For each of 8 crystals that contain platinum, the elastic constant C33, Poisson's ratio and minimum optical phonon frequency were calculated with MACE-MPA-0, using MACE, and are entered in the table.

<table>
<tr><th>crystal</th><th>structure</th><th>C33 (GPa)</th><th>Poisson's ratio</th><th>min. optical phonon at Γ (cm⁻¹)</th></tr>
<tr><td>MnCo2Ni2CuPt2</td><td>P4/mmm</td><td>233</td><td>0.300</td><td>54.56</td></tr>
<tr><td>Fe2Pd3Pt3</td><td>P4mm</td><td>284</td><td>0.310</td><td>89.58</td></tr>
<tr><td>Fe2NiPt</td><td>I4/mmm</td><td>275</td><td>0.316</td><td>142.54</td></tr>
<tr><td>NiCu2Pt</td><td>R3m</td><td>278</td><td>0.326</td><td>67.39</td></tr>
<tr><td>LiFePt2</td><td>P4/mmm</td><td>176</td><td>0.327</td><td>103.54</td></tr>
<tr><td>Ni2PdPt</td><td>P4mm</td><td>261</td><td>0.331</td><td>94.34</td></tr>
<tr><td>NiAgPt2</td><td>R-3m</td><td>268</td><td>0.350</td><td>51.10</td></tr>
<tr><td>Cu6PtRh</td><td>P-6m2</td><td>263</td><td>0.359</td><td>71.51</td></tr>
</table>

Between the Poisson's ratio and the elastic constant C33 there is no clear connection in this set. NiCu2Pt and LiFePt2 have nearly the same Poisson's ratio (0.326 and 0.327) but clearly different elastic constants C33 (278 GPa and 176 GPa). Of all entries, Cu6PtRh shows the highest Poisson's ratio (0.359) and MnCo2Ni2CuPt2 the lowest (0.300).